This table gives the density of states near the Fermi level, volume per atom, formation energy and density for 9 crystals that contain titanium. The values come from calculations with OFR2, done in VASP.

<table>
<tr><th>crystal</th><th>structure</th><th>DOS within 0.2 eV of the Fermi level (states/eV per atom)</th><th>volume per atom (Å³)</th><th>formation energy (eV/atom)</th><th>density (g/cm³)</th></tr>
<tr><td>ZrHfTi2N4</td><td>Pmm2</td><td>0.288</td><td>10.579</td><td>-1.87</td><td>8.3</td></tr>
<tr><td>TiTe</td><td>WC type</td><td>0.314</td><td>20.777</td><td>-0.70</td><td>7.0</td></tr>
<tr><td>Ti3TaAl2N2</td><td>P3m1</td><td>0.432</td><td>13.134</td><td>-1.19</td><td>6.4</td></tr>
<tr><td>Ti3VAl2N2</td><td>P3m1</td><td>0.539</td><td>12.555</td><td>-1.21</td><td>4.6</td></tr>
<tr><td>TiAl3</td><td>Cu3Au type</td><td>0.575</td><td>15.330</td><td>-0.39</td><td>3.5</td></tr>
<tr><td>Ti2Cr2C3</td><td>C2/m</td><td>0.677</td><td>10.356</td><td>-0.61</td><td>5.4</td></tr>
<tr><td>Ti3AsO2</td><td>P-3m1</td><td>0.793</td><td>11.803</td><td>-1.80</td><td>5.9</td></tr>
<tr><td>Ti2V</td><td>Cmcm</td><td>1.308</td><td>15.624</td><td>0.11</td><td>5.2</td></tr>
<tr><td>TiTa2W</td><td>Heusler</td><td>1.453</td><td>16.824</td><td>-0.01</td><td>14.6</td></tr>
</table>

The formation energy is highest for Ti2V, with 0.11 eV/atom. It is lowest for ZrHfTi2N4, with -1.87 eV/atom. The formation energy and the density of states near the Fermi level tend to rise together. Where the formation energy is higher, the density of states near the Fermi level is mostly higher too. TiTe does not fit the pattern when set beside Ti3AsO2. Its formation energy is higher (-0.70 eV/atom against -1.80 eV/atom). Its density of states near the Fermi level is lower (0.314 states/eV per atom against 0.793 states/eV per atom). The mean formation energy is -1.42 eV/atom for the 3 crystals that contain nitrogen. It is -0.57 eV/atom for the remaining crystals.